Below are the onset of strong absorption, refractive index at 193 nm and median optical transition energy of 7 crystals that contain sulfur. They were calculated with VASP, using TASK. The geometries had been relaxed with a different method, HSE06, prior to these calculations.

| crystal | onset of absorption above 10 per μm (eV) | refractive index at 193 nm | median optical transition energy (eV) |
|---|---|---|---|
| Al2TeS2 (I4_1md) | 4.269 | 2.934 | 7.60 |
| AlGaTeS2 (Pmm2) | 3.738 | 2.763 | 7.15 |
| AlGaTeS2 (Imm2) | 3.674 | 2.612 | 7.15 |
| CuBSeS (I2_12_12_1) | 3.249 | 2.496 | 6.40 |
| CaAg2S2 (P-3m1) | 3.907 | 2.380 | 6.74 |
| Ga2TeS2 (I4_1md) | 3.632 | 2.210 | 6.73 |
| CuBS2 (I-42d) | 3.528 | 2.050 | 6.87 |

Crystals with a higher refractive index at 193 nm mostly had a higher median optical transition energy as well. CuBSeS and CuBS2 did not follow this tendency. CuBSeS had the higher refractive index at 193 nm of the two (2.496 against 2.050), but its median optical transition energy of 6.40 eV was lower than the 6.87 eV of CuBS2. Averaged over the 3 crystals that contain aluminium, the refractive index at 193 nm was 2.770. For the remaining crystals the mean was 2.284.